Mean nearest-neighbour distance, density, transverse speed of sound and formation energy of crystals that contain sulfur

Calculated values of mean nearest-neighbour distance, density, transverse speed of sound and formation energy are given below for 13 crystals that contain sulfur. All were obtained with SevenNet-0+D3(BJ) using SevenNet 0.13.0.

\begin{tabular}{lrrrrr}
\hline
crystal & structure & mean nearest-neighbour distance (Å) & density (g/cm³) & transverse speed of sound (km/s) & formation energy (eV/atom) \\
\hline
ZnAl2Se2S2 & Cmm2 & 2.32 & 3.7 & 2.58 & -0.956 \\
RbKS & P4/nmm & 3.17 & 2.6 & 1.94 & -1.154 \\
Si4SN4O & Cm & 1.74 & 2.9 & 5.09 & -1.391 \\
Mg2Zn3Cd2S7 & R3m & 2.38 & 3.8 & 2.39 & -0.974 \\
Ba2Hf2S3O3 & Fmmm & 2.42 & 6.7 & 3.02 & -2.683 \\
ZrTi3S4O4 & Cm & 2.03 & 3.2 & 2.18 & -2.151 \\
CdHgTeS & P3m1 & 2.62 & 6.5 & 0.88 & -0.282 \\
Zn2Cd2SeS3 & R3m & 2.43 & 4.8 & 1.90 & -0.701 \\
CdHg4S5 & I-4m2 & 2.56 & 6.9 & 1.09 & -0.296 \\
AlGaS3 & Cm & 2.30 & 3.4 & 2.99 & -0.934 \\
ZnBe2Cd3S6 & P1 & 2.23 & 4.3 & 2.44 & -0.818 \\
Al2GaInS6 & R3 & 2.39 & 3.9 & 2.94 & -0.890 \\
In4Te3S3 & P1 & 2.55 & 5.3 & 1.16 & -0.424 \\
\hline
\end{tabular}

The transverse speed of sound is mostly lower where the formation energy is higher. This tendency is not followed by AlGaS3 and ZrTi3S4O4. Although AlGaS3 has the higher formation energy (−0.934 eV/atom against −2.151 eV/atom), its transverse speed of sound is higher (2.99 km/s against 2.18 km/s). For Al2GaInS6 relative to RbKS, too, the tendency is not observed. With −0.890 eV/atom against −1.154 eV/atom, the formation energy of Al2GaInS6 is higher, whereas its transverse speed of sound of 2.94 km/s is higher than the value of 1.94 km/s found for RbKS. Averaged over the 3 crystals that contain oxygen, the transverse speed of sound is 3.43 km/s. For the other crystals the average is 2.03 km/s.